Listed here are 9 crystals of four elements with their elastic constant C33, mean nearest-neighbour distance and elastic constant C12. The values were calculated with SevenNet-l3i5, using SevenNet.

| crystal | structure | C33 (GPa) | mean nearest-neighbour distance (Å) | C12 (GPa) |
|---|---|---|---|---|
| InAuTeSe | P3m1 | 75.85 | 2.6808 | 39.24 |
| NdFeCoGe2 | I-4m2 | 150.60 | 2.5125 | 67.78 |
| Mn2Co4HgGe | R-3m | 258.72 | 2.4603 | 172.34 |
| Cd2Hg2SeS3 | P3m1 | 77.17 | 2.6016 | 42.18 |
| LaAl2BiO6 | P4/mmm | 323.52 | 2.0591 | 158.12 |
| TiPbTeO2 | P4/mmm | 116.43 | 2.3796 | 148.10 |
| MgHg2Te2Se | I-4m2 | 43.40 | 2.7848 | 20.96 |
| Sr3LiNbO6 | R-3c | 165.24 | 2.1808 | 74.83 |
| Ca2ZnCdSe4 | P4/mmm | 98.72 | 2.8973 | 34.49 |

- The elastic constant C12 ranges from 20.96 GPa for MgHg2Te2Se to 172.34 GPa for Mn2Co4HgGe.
- Crystals with a higher elastic constant C33 tend to have a higher elastic constant C12 as well, although the relation is not strict.
- Compared with TiPbTeO2, NdFeCoGe2 has the higher elastic constant C33 (150.60 GPa against 116.43 GPa) and yet the lower elastic constant C12 (67.78 GPa against 148.10 GPa).
- Averaged over the 4 crystals that contain selenium, the elastic constant C12 is 34.22 GPa. The remaining crystals average 124.23 GPa.